Here are band gaps for 7 crystals of space group Cm. None of these are measured. They were calculated with r2SCAN+D3(BJ) in the unnamed code. The structures used here come from an earlier relaxation with r2SCAN. The mean atomic mass is not a calculated result. It follows from the formula.

| crystal | mean atomic mass (u) | band gap (eV) |
|---|---|---|
| Al2GaInO6 | 33.45 | 3.2 |
| Al2Cd3SnO8 | 45.56 | 1.4 |
| MgCdTeS | 74.09 | 1.7 |
| Mg2Cd2TeS3 | 62.15 | 1.5 |
| AlIn6As7 | 88.60 | 0.4 |
| NbAl2SbO8 | 33.05 | 3.8 |
| AlGaIn2Sb4 | 101.67 | 0.4 |

3 crystals here contain oxygen. Their mean band gap is 2.8 eV. For the others, it is 1.0 eV. Compare mean atomic mass and band gap. In most cases, the crystal with the higher mean atomic mass has the smaller band gap. MgCdTeS and Al2Cd3SnO8 are one exception. The mean atomic mass of MgCdTeS is higher (74.09 u against 45.56 u). But its band gap is larger (1.7 eV against 1.4 eV).